What follows are the calculated lattice parameter a and density of 10 crystals of space group I4_1/amd that contain sulfur. The method was PET-OMat-S, and the program was UPET 0.3.1. The calculations did not produce the mean atomic mass. It follows from the formula of each crystal.

```
crystal  a (Å)  density (g/cm³)  mean atomic mass (u)
TiSiS4   8.030             2.87                 34.03
CaTi2S4  8.200             3.15                 37.72
CaFe2S4  6.702             3.65                 40.00
ZrSiS4   8.381             3.17                 41.26
HfSiS4   8.301             4.37                 55.80
AgSbS2   5.498             5.67                 73.44
SrAg2S2  6.173             4.98                 73.50
NaBiS2   5.693             5.11                 74.02
LuAgS2   5.342             6.73                 86.74
AgBiS2   5.634             6.94                 95.24
```

Crystals with a larger lattice parameter a tend to have a lower density. ZrSiS4 and TiSiS4 break the pattern. The lattice parameter a of ZrSiS4, 8.381 Å, is larger than the 8.030 Å of TiSiS4. Even so, its density is higher: 3.17 g/cm³ against 2.87 g/cm³. Among the crystals, 3 contain silicon. Their mean lattice parameter a is 8.237 Å, compared with 6.177 Å for the others.